What follows is a table of mean nearest-neighbour distance and band gap for 12 films with (11-20) faces, all of it calculated with optB88-vdW in CP2K 2026.2.

```
crystal	crystal structure	film	mean nearest-neighbour distance (Å)	band gap (eV)
RbLaS2(11-20)	R-3m	8.5 Å	2.9137	2.4
SnPbSe2(11-20)	R-3m	8.7 Å	2.8531	0.9
CdTe(11-20)	wurtzite	13.8 Å	2.8479	1.3
InAlSb2(11-20)	P3m1	8.9 Å	2.7360	1.0
NbGe2(11-20)	P6_222	8.2 Å	2.6602	0.0
NbS(11-20)	WC type	9.8 Å	2.5259	0.0
AlInSbN(11-20)	P3m1	3.9 Å	2.0827	1.4
AlGaAsN(11-20)	P3m1	5.4 Å	2.0140	0.4
Si2GeC(11-20)	P6_3mc	6.9 Å	2.0036	0.5
Li2ClF(11-20)	P3m1	14.2 Å	1.9748	5.3
ZnSiN2(11-20)	P3m1	9.1 Å	1.7723	1.0
Hf2CN4(11-20)	P-3m1	8.8 Å	1.7045	1.9
```

I looked for a link between the band gap and the mean nearest-neighbour distance in these crystals and did not find a clear one.